### Calculated densities of states near the Fermi level for crystals that contain gallium

For 12 crystals that contain gallium, densities of states near the Fermi level were calculated with PBEsol in ABINIT 10.8.3. The table sums up what came out. Unlike the other columns, mean atomic mass follows from the chemical formula alone.

| crystal | structure | mean atomic mass (u) | DOS within 0.2 eV of the Fermi level (states/eV per atom) |
|---|---|---|---|
| GaCu2AgTe4 | I-42m | 101.9 | 0.587 |
| GaSb | rock salt | 95.7 | 0.556 |
| GaRh | CsCl type | 86.3 | 0.422 |
| TiGa2Ag | P-6m2 | 73.8 | 0.536 |
| Ga3InN | Pm-3m | 67.6 | 0.460 |
| GaCo | CsCl type | 64.3 | 0.599 |
| Ga4AsN3 | R3m | 49.5 | 0.142 |
| ScGaP2 | R-3m | 44.2 | 0.302 |
| GaN | WC type | 41.9 | 0.265 |
| Ga2CO | P3m1 | 41.9 | 0.120 |
| KGaSO | Pmm2 | 39.2 | 0.081 |
| Al2Ga2AsN3 | Pm | 38.8 | 0.054 |

In most cases a higher density of states near the Fermi level goes along with a higher mean atomic mass. Compare GaCo with GaRh: GaCo has the higher density of states near the Fermi level, 0.599 states/eV per atom against 0.422 states/eV per atom, and still its mean atomic mass is lower, 64.3 u against 86.3 u. The highest density of states near the Fermi level in the table belongs to GaCo, at 0.599 states/eV per atom, and the lowest to Al2Ga2AsN3, at 0.054 states/eV per atom.